### Worked example with crystals of space group P-3m1 that contain fluorine: formation energy and net spin moment per atom

Below you will find 15 crystals of space group P-3m1 that contain fluorine. Their formation energy and net spin moment per atom were calculated with PBE+U, and VASP 6.6.1 was the program used.

```
crystal	formation energy (eV/atom)	net moment per atom (μB)
K6TiMn2F18	-3.071	0.22
V2MnCu6F18	-2.252	0.18
Na6Ti2VF18	-3.348	0.04
MnTl6Ge2F18	-2.470	0.11
AlFe2F9	-3.071	0.00
Na6TiV2F18	-3.212	0.07
FeNi2F9	-2.140	0.00
K3NaCo2F8	-2.695	0.43
Cs2FeCuF6	-2.538	0.50
Li6MnCr2F18	-2.912	0.26
Cs2CrAgF6	-2.726	0.30
CrAg2F6	-2.074	0.22
Ti2MnAg6F18	-2.433	0.11
MnAg2O2F	-1.246	0.66
AlNi2F9	-2.523	0.00
```

Comparing net spin moment per atom and formation energy in this table, no clear relation between the two appears.